**Point defects in crystals that contain silver: defect formation energy and density of states near the Fermi level**

For 7 point defects in crystals that contain silver, the defect formation energy and density of states near the Fermi level were calculated with PBEsol using Quantum ESPRESSO, and the results are collected in the table below.

| crystal | crystal structure | defect | defect formation energy (eV) | DOS within 0.4 eV of the Fermi level (states/eV per atom) |
|---|---|---|---|---|
| GaAgO2 | R-3m | O vacancy, cell of 27 atoms | 3.75 | 0.01 |
| Ag3Au5 | I4/mmm | Au vacancy (next to 4 Ag and 8 Au), cell of 31 atoms | 0.90 | 0.27 |
| LiAg3 | P6_3/mmc | Li vacancy, cell of 23 atoms | 0.98 | 0.28 |
| NaAg2 | cubic Laves | N interstitial, cell of 25 atoms | 2.62 | 0.28 |
| LiYAgP2 | Pmmm | N interstitial, cell of 31 atoms | 0.87 | 0.34 |
| Al5Ag2 | R-3m | N interstitial, cell of 29 atoms | -0.88 | 0.34 |
| Ti2Ag | I4/mmm | N interstitial, +2% biaxial strain in the (001) plane, cell of 28 atoms | -2.75 | 0.70 |

A tendency can be observed for the defect formation energy to be lower in crystals whose density of states near the Fermi level is higher, though not without exceptions. The tendency does not hold for the N interstitial in NaAg2 and the Au vacancy in Ag3Au5. The density of states near the Fermi level is 0.28 states/eV per atom for the N interstitial in NaAg2 and 0.27 states/eV per atom for the Au vacancy in Ag3Au5, but the defect formation energy of the N interstitial in NaAg2, 2.62 eV, is higher than the 0.90 eV of the Au vacancy in Ag3Au5. Of the crystals in the table, the N interstitial in Ti2Ag has the highest density of states near the Fermi level (0.70 states/eV per atom) and the O vacancy in GaAgO2 the lowest (0.01 states/eV per atom). Energies are reported for neutral defects, the atoms being exchanged with the pure elements.